## Calculated volume per atom, density and density of states near the Fermi level of crystals that contain nitrogen

The volume per atom, density and density of states near the Fermi level listed here for 9 crystals that contain nitrogen are calculated values. We obtained them with r2SCAN+SOC in the unnamed code. The mean atomic mass in the table is not a result of the calculations. It follows directly from the formula.

| crystal | volume per atom (Å³) | density (g/cm³) | mean atomic mass (u) | DOS within 0.2 eV of the Fermi level (states/eV per atom) |
|---|---|---|---|---|
| Zr2N (CdI2 type) | 16.42 | 6.624 | 65.5 | 0.90 |
| TiMoN (Imma) | 11.98 | 7.290 | 52.6 | 0.58 |
| CrMo3N4 (P-6m2) | 9.49 | 8.655 | 49.5 | 0.50 |
| TiW2N3 (I4/mmm) | 10.23 | 12.380 | 76.3 | 0.45 |
| Ta6CN2 (P-31m) | 13.42 | 15.471 | 125.1 | 0.31 |
| Hf2CN (Pnnm) | 12.06 | 13.185 | 95.7 | 0.27 |
| Hf3C2N (P-3m1) | 12.20 | 13.012 | 95.6 | 0.15 |
| CdWN2 (P6_3/mmc) | 11.31 | 11.899 | 81.1 | 0.10 |
| LuTaN2 (P6_3/mmc) | 11.53 | 13.828 | 96.0 | 0.01 |

As a rule, the density of states near the Fermi level is lower where the mean atomic mass is higher. This is a tendency, not a strict law. Ta6CN2 and CdWN2 go against this tendency. Ta6CN2 has the higher mean atomic mass of the two (125.1 u against 81.1 u), yet its density of states near the Fermi level (0.31 states/eV per atom) is higher than that of CdWN2 (0.10 states/eV per atom).